Using VASP 6.6.1 with PBE+D3(BJ), we computed the static permittivity, lattice parameter a and refractive index of 7 crystals of the CsCl type. The table summarizes the results. Unlike the other columns, the mean atomic mass follows directly from the formula.

```
crystal  static relative permittivity  mean atomic mass (u)  a (Å)  long-wavelength refractive index
CsI                              7.47                   130  4.566                               1.8
CsBr                             7.80                   106  4.308                               1.7
CsCl                             8.25                    84  4.134                               1.7
RbBr                             7.35                    83  4.109                               1.7
CsF                             20.55                    76  3.658                               1.6
CsH                             14.50                    67  3.789                               1.9
KBr                              7.85                    60  3.951                               1.7
```

Of all entries, CsF has the highest static permittivity, at 20.55, and RbBr the lowest, at 7.35. Crystals with a larger lattice parameter a tend to have a lower static permittivity. Compare CsBr and RbBr: CsBr has the larger lattice parameter a, 4.308 Å against 4.109 Å, yet its static permittivity of 7.80 is higher than the 7.35 found for RbBr. Down the group, the static permittivity falls at every step: CsF 20.55, CsCl 8.25, CsBr 7.80, CsI 7.47. Taken as a group, the 3 crystals that contain bromine have a mean static permittivity of 7.67, while the others have one of 12.69.